### Maximum atomic spin moment and density of states near the Fermi level in a set of crystals that contain cobalt

Here we look at 13 crystals that contain cobalt. Their maximum atomic spin moment and density of states near the Fermi level were calculated with PBE in GPAW 26.7.0 and are given in the table.

```
crystal              max. spin moment of an atom (μB)  DOS within 0.2 eV of the Fermi level (states/eV per atom)
Co2Mo (cubic Laves)                             0.845                                                       1.53
CoRu (P2/m)                                     1.161                                                       1.47
CoNiRu (P3m1)                                   1.574                                                       1.46
MnCo7 (P4/mmm)                                  2.891                                                       1.24
TiCo3C (Pm-3m)                                  0.000                                                       1.18
Co3NiCu2 (Cm)                                   1.713                                                       0.99
TiFeCoPt (P4mm)                                 2.209                                                       0.91
Fe3CoNi2 (C2/m)                                 2.632                                                       0.89
FeCoNi (P2/m)                                   2.647                                                       0.81
Co3Se4 (C2/m)                                   0.263                                                       0.79
ScCo3P2 (P6/mmm)                                0.038                                                       0.63
Hf2CoPt3Si4 (P-4m2)                             0.654                                                       0.55
La2TiCoO6 (Fm-3m)                               2.538                                                       0.50
```

For these crystals, the density of states near the Fermi level and the maximum atomic spin moment seem to vary independently of each other. Averaged over the 3 crystals that contain iron, the maximum atomic spin moment is 2.496 μB. For the rest it is 1.168 μB. Of the crystals in the table, MnCo7 has the largest maximum atomic spin moment, at 2.891 μB, and TiCo3C has the smallest maximum atomic spin moment, at 0.000 μB.